# Crystals of four elements compared by basal-plane product of resistivity and mean free path and mean nearest-neighbour distance

For 11 crystals of four elements, the basal-plane product of resistivity and mean free path and mean nearest-neighbour distance were calculated with PBE, using Quantum ESPRESSO 7.5. The results are collected in the table that follows.

```
crystal  structure  basal-plane product of resistivity and mean free path (×10⁻¹⁶ Ω m²)  mean nearest-neighbour distance (Å)
NbCrCN      P4/mmm                                                                9.388                               2.1303
TiNbCN         R3m                                                                7.244                               2.1652
HfMoCN        P3m1                                                               11.421                               2.2009
ZrNbCN        P3m1                                                               31.170                               2.2488
VWCN           R3m                                                                6.971                               2.0705
HfWCN         P3m1                                                               10.920                               2.2231
NbMoCN        P3m1                                                               20.567                               2.2060
VWAsC          R3m                                                               14.509                               2.2288
NbVCN         P3m1                                                               10.073                               2.1455
NbWCN         P3m1                                                               20.921                               2.2020
NbCrCN        P3m1                                                               10.938                               2.1034
```

The largest basal-plane product of resistivity and mean free path in the table belongs to ZrNbCN (31.170 ×10⁻¹⁶ Ω m²), the smallest to VWCN (6.971 ×10⁻¹⁶ Ω m²). Read row by row, the table suggests that the basal-plane product of resistivity and mean free path mostly follows the mean nearest-neighbour distance upward. The tendency does not hold everywhere. For TiNbCN, the mean nearest-neighbour distance is 2.1652 Å, above the 2.1034 Å of NbCrCN (P3m1), but the basal-plane product of resistivity and mean free path of TiNbCN, 7.244 ×10⁻¹⁶ Ω m², is smaller than that of NbCrCN (P3m1), 10.938 ×10⁻¹⁶ Ω m². The basal-plane product of resistivity and mean free path increases without interruption in the series NbCrCN (P3m1) 10.938 ×10⁻¹⁶ Ω m², NbMoCN 20.567 ×10⁻¹⁶ Ω m², NbWCN 20.921 ×10⁻¹⁶ Ω m², in which one element descends through its group.